The table below lists the outward shift of the neighbours and defect formation energy of 8 point defects in crystals that contain carbon. All values were calculated with MACE-MPA-0 in MACE.

```
crystal,crystal structure,defect,mean outward shift of neighbours (Å),defect formation energy (eV)
ZrHfC2,P4/mmm,"Zr-on-Hf antisite, cell of 32 atoms",0.02,0.287
Zr3C2,R-3c,"Zr vacancy, cell of 29 atoms",0.11,3.593
TaNbC2,R-3m,"Ta vacancy, cell of 27 atoms",0.08,4.271
NbSi2C3,P3m1,"Si vacancy (site 2 of 2), cell of 23 atoms",0.31,5.608
SiPbC2,P3m1,"C vacancy (site 4 of 6), cell of 35 atoms",0.16,2.345
TiTa2NbC4,R3m,"Ti-on-Ta antisite (site 2 of 2), cell of 32 atoms",-0.02,-0.779
ZrHfCN,P3m1,"C-on-N antisite, cell of 36 atoms",0.00,1.840
Ti2TaNbC4,R3m,"Nb-on-Ti antisite (site 2 of 2), cell of 32 atoms",0.02,0.658
```

A larger outward shift of the neighbours usually goes together with a higher defect formation energy in this table. The C vacancy in SiPbC2 and the Ta vacancy in TaNbC2 run against this tendency. The C vacancy in SiPbC2 has the larger outward shift of the neighbours (0.16 Å against 0.08 Å), yet its defect formation energy is lower (2.345 eV against 4.271 eV). The defect formation energy ranges from -0.779 eV for the Ti-on-Ta antisite in TiTa2NbC4 to 5.608 eV for the Si vacancy in NbSi2C3.

All defects are taken as neutral. The energies are given for atoms exchanged with the pure elements.